### Calculated bulk modulus, mean nearest-neighbour distance and shear modulus of crystals that contain germanium

For 6 crystals that contain germanium, we calculated the bulk modulus, mean nearest-neighbour distance and shear modulus with revPBE in GPAW 26.7.0, and the results are collected in the table below. Only the mean atomic mass is derived from the formula, not from the calculations.

| crystal | bulk modulus (GPa) | mean nearest-neighbour distance (Å) | mean atomic mass (u) | shear modulus (GPa) |
|---|---|---|---|---|
| Si3Ge (P-4m2) | 78.99 | 2.40 | 39.2 | 58.4 |
| Si5Ge3 (P-43m) | 75.05 | 2.41 | 44.8 | 56.5 |
| Mg4GeSn (P4/mmm) | 43.06 | 2.86 | 48.1 | 30.4 |
| SiGe (zinc blende) | 71.90 | 2.44 | 50.4 | 55.0 |
| SiGe (wurtzite) | 71.29 | 2.44 | 50.4 | 54.3 |
| SiGe7 (P-43m) | 56.94 | 2.48 | 67.1 | 42.9 |

Mg4GeSn shows the largest mean nearest-neighbour distance in the set, 2.86 Å, and Si3Ge the smallest, 2.40 Å. A higher shear modulus mostly goes together with a smaller mean nearest-neighbour distance.